**Computed mean nearest-neighbour distance and density for crystals of four elements**

This brief covers 8 crystals of four elements. Their mean nearest-neighbour distance and density, as listed in the table, were calculated with SevenNet-l3i5+D3(BJ) in SevenNet. The values of mean atomic mass derive from the composition, not from the calculations.

```
crystal,structure,mean atomic mass (u),mean nearest-neighbour distance (Å),density (g/cm³)
YInH6O6,P-6,21.8,1.169,4.2
ZrHf2SiO8,I-4m2,50.4,1.851,6.9
ScNbPb2O6,Amm2,64.8,2.053,7.7
Sr2TaAlO6,P4/mmm,47.9,2.087,6.5
Ba2HfPbO6,P4/mmm,75.6,2.275,8.2
Zn8TeSeS6,Cm,57.6,2.357,4.6
AlGaAsP,Pmm2,50.7,2.381,3.9
AgBiPCl,Pmn2_1,95.8,2.575,7.0
```

Crystals with a higher mean atomic mass tend to have a higher density as well. Zn8TeSeS6 and ZrHf2SiO8 run against this tendency. The mean atomic mass of Zn8TeSeS6 is higher (57.6 u against 50.4 u), yet its density is lower (4.6 g/cm³ against 6.9 g/cm³). The atoms of Zn8TeSeS6 take up more room than those of ZrHf2SiO8, at 21.0 Å³ against 12.1 Å³ per atom. This accounts for the lower density of Zn8TeSeS6, even though its atoms are heavier on average. The comparison of AlGaAsP with Sr2TaAlO6 yields a further exception. Of the two, AlGaAsP has the higher mean atomic mass, 50.7 u as opposed to 47.9 u. Its density, however, is lower: 3.9 g/cm³ for AlGaAsP against 6.5 g/cm³ for Sr2TaAlO6. Density is the mean atomic mass divided by the volume per atom. For AlGaAsP, the heavier atoms are outweighed by a larger volume per atom, 21.4 Å³ compared with 12.2 Å³ for Sr2TaAlO6, and AlGaAsP is therefore the less dense crystal. Averaged over the 5 crystals that contain oxygen, the density is 6.7 g/cm³. For the remaining crystals the mean is 5.2 g/cm³.